**Crystals that contain nitrogen and their elastic constant C33, formation energy and Young's modulus**

We worked through 12 crystals that contain nitrogen in UPET, computing the elastic constant C33, formation energy and Young's modulus of each with PET-OMAD-S, and the results went into the table below.

| crystal | C33 (GPa) | formation energy (eV/atom) | Young's modulus (GPa) |
|---|---|---|---|
| Zn2Ge2N3Cl3 (R3) | 154 | −0.3366 | 91 |
| TiAlN (I-4m2) | 245 | −0.9278 | 169 |
| TiAlN2 (P-4m2) | 269 | −1.3543 | 211 |
| Al6GaBN8 (P-42m) | 295 | −1.2526 | 310 |
| Sc2AlGaN4 (P4/mmm) | 373 | −1.3095 | 383 |
| HfTaWN3 (P3m1) | 399 | −0.9789 | 288 |
| ZrHf3CN3 (R3m) | 407 | −1.7583 | 388 |
| Sc4AlN5 (R-3m) | 437 | −1.9176 | 372 |
| ZrNb2MoN4 (P-6m2) | 488 | −1.2332 | 381 |
| Ta5NbN6 (P-6) | 623 | −1.3216 | 440 |
| W5MoN6 (P3m1) | 659 | −0.2562 | 238 |
| ZrMo3N4 (P-3m1) | 680 | −0.8155 | 505 |

When we lined up Young's modulus against elastic constant C33, the crystals with a higher Young's modulus mostly had a higher elastic constant C33 too, though not in every case. An exception we marked was Sc2AlGaN4. Its Young's modulus of 383 GPa was higher than the 238 GPa of W5MoN6, but its elastic constant C33 of 373 GPa came out lower than the 659 GPa of W5MoN6. Averaged over the 3 crystals that contain molybdenum, the elastic constant C33 came to 609 GPa, and over the rest to 356 GPa.